The table below lists maximum atomic spin moment and volume per atom for 11 crystals that contain oxygen. All values were calculated with LDA in VASP.

| crystal | structure | max. spin moment of an atom (μB) | volume per atom (Å³) |
|---|---|---|---|
| Gd2CuO4 | I4/mmm | 6.8 | 12.152 |
| Mn2P2O7 | P2_1/c | 4.5 | 10.883 |
| Mn2P2O7 | C2/m | 4.5 | 10.966 |
| FeCoC2O6 | R-3 | 3.6 | 8.759 |
| Ca2TiMnO6 | P4/mmm | 2.5 | 10.511 |
| BaMnSO2 | P4/mmm | 2.4 | 14.069 |
| VMnO4 | Cmmm | 2.3 | 9.060 |
| Hf2TiMoO8 | Pmm2 | 1.5 | 9.978 |
| HfTiV2O8 | Imm2 | 0.9 | 10.262 |
| MgCdNi4O8 | F-43m | 0.6 | 9.976 |
| Ba2TaRuO6 | P4/mmm | 0.3 | 12.919 |

The volume per atom ranges from 8.759 Å³ for FeCoC2O6 to 14.069 Å³ for BaMnSO2. There is no clear trend between the volume per atom and the maximum atomic spin moment here. Whether each of these crystals can actually be made is not shown by these calculations. Some are known only on paper.